### Table of net spin moment per atom, density and volume per atom for crystals of space group P-4m2 that contain bismuth

Below are net spin moment per atom, density and volume per atom of 6 crystals of space group P-4m2 that contain bismuth. We calculated them with VASP at the PBEsol level. The mean atomic mass follows directly from each formula.

| crystal | net moment per atom (μB) | density (g/cm³) | volume per atom (Å³) | mean atomic mass (u) |
|---|---|---|---|---|
| Gd2AuBi4 | 1.97 | 11.4 | 28.0 | 192.5 |
| Mn2NiCuBi2 | 1.45 | 9.6 | 18.7 | 108.3 |
| Mn2NiCuBiSb | 1.44 | 8.7 | 17.9 | 93.8 |
| Ca2HfMnBi4 | 0.36 | 8.9 | 26.9 | 143.7 |
| Ca2ZrMnBi4 | 0.36 | 8.1 | 27.2 | 132.8 |
| BiVO4 | 0.12 | 8.2 | 10.9 | 54.0 |

- In this table, volume per atom and mean atomic mass tend to rise together.
- Ca2ZrMnBi4 and Ca2HfMnBi4 go against this tendency. Ca2ZrMnBi4 has the larger volume per atom (27.2 Å³ against 26.9 Å³), but its mean atomic mass is lower (132.8 u against 143.7 u).
- The volume per atom ranges from 10.9 Å³ for BiVO4 to 28.0 Å³ for Gd2AuBi4.